Calculated Debye temperature, band gap, effective hole mass and Poisson's ratio of crystals that contain barium

Listed here are 13 crystals that contain barium together with their Debye temperature, band gap, effective hole mass and Poisson's ratio. The calculations used PBEsol as implemented in VASP 6.6.1.

| crystal | structure | elastic Debye temperature (K) | band gap (eV) | hole mass (mₑ) | Poisson's ratio |
|---|---|---|---|---|---|
| BaMg2As2 | P-3m1 | 318.2 | 1.04 | 0.256 | 0.21 |
| Ba4Se3S | Pm-3m | 222.3 | 1.88 | 0.469 | 0.26 |
| Ba4SeS3 | Pm-3m | 241.8 | 1.97 | 0.507 | 0.26 |
| BaSr3S4 | Pm-3m | 309.4 | 2.12 | 0.528 | 0.24 |
| BaPb3F8 | Pm-3m | 237.6 | 4.46 | 3.582 | 0.35 |
| Ba3MgO4 | Pm-3m | 345.4 | 0.51 | 0.807 | 0.28 |
| Ba2SnS3 | P-3m1 | 252.0 | 1.40 | 1.562 | 0.29 |
| Ba2SeS3 | P1 | 191.8 | 1.04 | 1.213 | 0.35 |
| BaHf2PbO6 | Pmm2 | 414.3 | 3.51 | 0.680 | 0.27 |
| BaSrTaAlO6 | F-43m | 561.9 | 3.59 | 1.136 | 0.24 |
| Ba3PbTe4 | Pm-3m | 167.5 | 1.13 | 0.402 | 0.28 |
| Ba2SeSO6 | Pm | 310.0 | 3.69 | 2.710 | 0.28 |
| BaLi4N2 | I4_1/amd | 356.3 | 0.69 | 1.986 | 0.32 |

On the whole, Poisson's ratio follows effective hole mass: where the effective hole mass is larger, the Poisson's ratio tends to be higher. Compare BaSrTaAlO6 with Ba3PbTe4. BaSrTaAlO6 has the larger effective hole mass, 1.136 mₑ against 0.402 mₑ, and still its Poisson's ratio of 0.24 is lower than the 0.28 of Ba3PbTe4.

Ba2SeSO6 and Ba2SeS3 are another exception. Ba2SeSO6 has the larger effective hole mass (2.710 mₑ against 1.213 mₑ), yet its Poisson's ratio is lower, at 0.28 compared with 0.35. The effective hole mass is largest for BaPb3F8 and smallest for BaMg2As2, at 3.582 mₑ and 0.256 mₑ respectively. Some of these crystals exist only on paper, and calculations like these cannot show which ones can be made.